We run HSE06 calculations in the unnamed code on 16 crystals that contain oxygen and collect their maximum atomic spin moments in the table below. The geometry comes from another method: we relax each crystal structure with PBEsol before computing anything else. We don't compute the mean atomic mass. It follows directly from the chemical formula.

```
crystal                   mean atomic mass (u)  max. spin moment of an atom (μB)
Cr2FeCoO6 (R3)                            31.5                               4.0
Mn3O4 (I4_1/amd)                          32.7                               4.0
Li2FeCoO4 (I-4m2)                         24.1                               3.9
Sr2Fe2Se2OF2 (I4/mmm)                     55.4                               3.5
TiFePb2O6 (P4/mmm)                        61.4                               3.4
SrMnSeO6 (P312)                           35.3                               2.7
LaCrPO (P4/nmm)                           59.5                               2.5
PrVO3 (cubic perovskite)                  48.0                               2.1
LaYCo2O6 (P-3m1)                          44.2                               1.8
Ti3VO8 (Cmmm)                             26.9                               0.8
TiVO4 (P-42_1m)                           27.1                               0.8
TiVO4 (Pc)                                27.1                               0.8
HfTi2VO8 (P2)                             37.8                               0.8
KLaMoO4 (P4/nmm)                          48.3                               0.7
Sr3ZrRhO7 (I4mm)                          47.4                               0.5
HfTi2WO8 (Cmm2)                           48.8                               0.5
```

In this table, maximum atomic spin moment and mean atomic mass don't track each other in any clear way. If we split the table, the 4 crystals that contain iron average 3.7 μB in maximum atomic spin moment, while the rest average 1.5 μB.